Films that contain tin compared by band gap, surface energy and mean nearest-neighbour distance

We calculated the band gap, surface energy and mean nearest-neighbour distance of 13 films that contain tin with r2SCAN in VASP 6.6.1, and the table summarizes the results.

| crystal | crystal structure | film | band gap (eV) | surface energy (J/m²) | mean nearest-neighbour distance (Å) |
|---|---|---|---|---|---|
| ScSn3(0001) | P6_3/mmc | 5.6 Å | 0.00 | 0.4 | 3.134 |
| GaSnTe2(110) | P4/mmm | 9.1 Å | 0.00 | 0.2 | 2.990 |
| AuSn(110) | CsCl type | 12.3 Å | 0.00 | 0.4 | 2.958 |
| HfNiSn(110) | half-Heusler | 10.8 Å | 0.00 | 2.1 | 2.565 |
| LiPd2Sn(110) | Heusler | 6.6 Å | 0.00 | 1.0 | 2.631 |
| InAgSn(11-20) | P3m1 | 3.5 Å | 0.00 | 0.6 | 2.733 |
| CuAg2Sn(010) | P2_1/m | 9.1 Å | 0.00 | 0.7 | 2.699 |
| CuAgAu2Sn2(100) | Immm | 7.9 Å | 0.00 | 0.7 | 2.689 |
| SnPbTeSe(11-20) | R3m | 6.6 Å | 0.65 | 0.4 | 2.798 |
| Mg2Sn(111) | antifluorite | 7.9 Å | 0.74 | 0.5 | 2.873 |
| SnPb2Se3(11-20) | P-3m1 | 4.3 Å | 1.53 | 0.2 | 2.787 |
| Si2GeSnC2(010) | Cm | 3.4 Å | 1.56 | 0.9 | 1.922 |
| ZnSi2SnO6(001) | C2/c | 10.2 Å | 3.20 | 0.6 | 1.687 |

- Of all the crystals listed, ScSn3(0001) has the largest mean nearest-neighbour distance, at 3.134 Å. The smallest value belongs to ZnSi2SnO6(001), at 1.687 Å.
- Crystals with a larger mean nearest-neighbour distance mostly have a lower surface energy, though this is a tendency and not a strict rule.
- LiPd2Sn(110) and ZnSi2SnO6(001) go against this trend. LiPd2Sn(110) has the larger mean nearest-neighbour distance of the two (2.631 Å against 1.687 Å), yet its surface energy (1.0 J/m²) is higher than that of ZnSi2SnO6(001) (0.6 J/m²).